This table holds net spin moment per atom and density of states near the Fermi level for 12 crystals of the Cu3Au type. The values come from PBEsol calculations run in the unnamed code.

```
crystal,net moment per atom (μB),DOS within 0.2 eV of the Fermi level (states/eV per atom)
MnBe3,0.2,0.47
VPt3,0.3,1.07
CoCu3,0.3,1.21
MnCo3,0.3,1.37
MnZn3,0.6,0.55
Ni3Pt,0.6,1.60
ErGa3,0.6,2.32
CrPt3,0.7,1.18
Mg3Mn,0.9,0.74
CoNi3,0.9,1.50
FePd3,1.1,0.90
ZnFe3,1.7,0.93
```

We see no clear relation between the net spin moment per atom and the density of states near the Fermi level here. A mean density of states near the Fermi level of 0.78 states/eV per atom holds for the 4 crystals that contain manganese, compared with 1.34 states/eV per atom for the others. The highest density of states near the Fermi level in the table belongs to ErGa3, at 2.32 states/eV per atom. At the other end is MnBe3, with 0.47 states/eV per atom.